This table collects the mean nearest-neighbour distance and surface energy of 18 films with (010) faces. The values come from EAM calculations carried out in LAMMPS 22 Jul 2025.

```
crystal	crystal structure	film	mean nearest-neighbour distance (Å)	surface energy (J/m²)
Co9Cu(010)	Amm2	12.5 Å	2.48	2.31
AlCu3(010)	P2_1/m	4.0 Å	2.51	1.52
NiCu5(010)	C2/m	7.5 Å	2.52	2.29
Fe3NiPdPt(010)	Amm2	3.7 Å	2.53	2.08
Al3Ni(010)	C2/m	8.3 Å	2.57	1.36
ZrNi(010)	Cmcm	15.0 Å	2.62	2.03
WMo(010)	Cmmm	4.4 Å	2.68	2.37
TaW3(010)	Cmmm	4.5 Å	2.72	2.39
W3Mo2(010)	Fmmm	8.9 Å	2.72	2.40
W5Mo(010)	Cmmm	8.9 Å	2.72	2.50
WMo2(010)	Cmmm	19.8 Å	2.72	2.46
TaMo5(010)	Cmmm	20.2 Å	2.73	2.08
AgW3(010)	Immm	8.8 Å	2.75	1.80
TaW(010)	Cmme	9.2 Å	2.76	2.24
TiTaW2(010)	Cmm2	9.2 Å	2.76	2.08
Ta3Mo2(010)	Fmmm	9.2 Å	2.76	2.05
TiMo(010)	Cmmm	16.4 Å	2.76	1.76
AgAu(010)	Pmmn	10.1 Å	2.80	1.03
```

- Sorting by mean nearest-neighbour distance gives no consistent order in surface energy.
- At the two ends of the range in mean nearest-neighbour distance stand AgAu(010), with 2.80 Å, and Co9Cu(010), with 2.48 Å.
- With almost equal mean nearest-neighbour distances, 2.51 Å for AlCu3(010) and 2.52 Å for NiCu5(010), the two crystals still differ markedly in surface energy: 1.52 J/m² against 2.29 J/m².